# Status of the maximum shift of a host atom and outward shift of the neighbours calculations for point defects in crystals that contain gold

The table below lists the maximum shift of a host atom and outward shift of the neighbours I have calculated so far for 15 point defects in crystals that contain gold, using PBEsol in VASP 6.6.1.

| crystal | crystal structure | defect | max. shift of a host atom (Å) | mean outward shift of neighbours (Å) |
|---|---|---|---|---|
| MgAu | CsCl type | Mg vacancy, cell of 31 atoms | 0.05 | −0.03 |
| ScAuSn | half-Heusler | Sc vacancy, cell of 23 atoms | 0.06 | 0.01 |
| AlGaAu | I-4m2 | Ga-on-Au antisite, +4.5% biaxial strain in the (001) plane, cell of 24 atoms | 0.08 | 0.04 |
| Nb3Au | Pm-3n | Nb vacancy, cell of 31 atoms | 0.08 | −0.02 |
| SrAu5 | P6/mmm | Au vacancy (8-fold site), cell of 35 atoms | 0.09 | −0.07 |
| Li2CdAu | Heusler | Au-on-Li antisite, cell of 32 atoms | 0.09 | 0.09 |
| Na4MgAu | I422 | Au vacancy, cell of 23 atoms | 0.10 | 0.01 |
| Cu2AuSn3 | P6_3/mmc | Au-on-Cu antisite, cell of 36 atoms | 0.10 | 0.09 |
| In7Au4Sb | Amm2 | Au-on-In antisite (site 3 of 5), cell of 24 atoms | 0.11 | −0.04 |
| Au5Sn | R32 | Au vacancy (next to 10 Au and 2 Sn), cell of 23 atoms | 0.12 | −0.05 |
| BeAu | P2_13 | Au vacancy, cell of 31 atoms | 0.15 | −0.04 |
| SrAu2O4 | I4_1/a | Au vacancy, cell of 27 atoms | 0.27 | 0.17 |
| LiAuO | Cmme | O vacancy, cell of 23 atoms | 0.36 | −0.19 |
| TlAuP2 | R3m | Au-on-P antisite (next to 1 Au and 3 Tl), cell of 28 atoms | 0.55 | 0.19 |
| RbAuSe | Cmcm | Rb-on-Au antisite, +1.5% biaxial strain in the (001) plane, cell of 24 atoms | 0.64 | 0.64 |

As far as these results go, there is no clear link between maximum shift of a host atom and outward shift of the neighbours. The Rb-on-Au antisite in RbAuSe comes out with the largest maximum shift of a host atom in the table, 0.64 Å, while the smallest maximum shift of a host atom, 0.05 Å, belongs to the Mg vacancy in MgAu.